Each row is one of 12 crystals that contain bismuth, and the columns give the volume per atom, formation energy and minimum optical phonon frequency. The numbers are calculated, using MACE-MPA-0 as implemented in MACE 0.3.16.

```
crystal	volume per atom (Å³)	formation energy (eV/atom)	min. optical phonon at Γ (cm⁻¹)
Zr2AuBiO6 (P4/mmm)	14.270	-2.177	-161.1
LaSc2BiO6 (R32)	13.578	-3.048	-112.3
GeBi2Te4 (I-4m2)	33.893	-0.108	-89.5
NbBiSe4 (Cmmm)	28.669	-0.364	-77.1
Ba4BiPS (I4mm)	41.801	-1.069	-67.5
AgBi3 (Cu3Au type)	28.929	0.138	-33.7
K6BiSbO8 (P2)	17.771	-1.557	-29.9
Lu2BiP (P4/nmm)	27.703	-0.837	27.1
LiZrTiBiO6 (Cm)	15.443	-2.597	57.8
NbBiO4 (I4_1/a)	13.771	-2.233	65.3
V2MnCoBi2 (R3m)	17.842	0.316	67.6
Al3B3Bi2SbAs3 (Cm)	21.838	0.148	70.6
```

In general, a higher formation energy comes with a larger volume per atom in this table, with some exceptions. V2MnCoBi2 and Ba4BiPS go against the trend. V2MnCoBi2 has the higher formation energy of the two (0.316 eV/atom versus -1.069 eV/atom), but its volume per atom of 17.842 Å³ is smaller than the 41.801 Å³ we get for Ba4BiPS. A quick split helps here: the 5 crystals that contain oxygen come to -2.322 eV/atom in mean formation energy, the others to -0.254 eV/atom. The formation energy is highest for V2MnCoBi2 (0.316 eV/atom) and lowest for LaSc2BiO6 (-3.048 eV/atom).

Look at the signs first. Imaginary phonon frequencies get printed as negative numbers, so a minus sign in this table means the crystal isn't stable in this arrangement.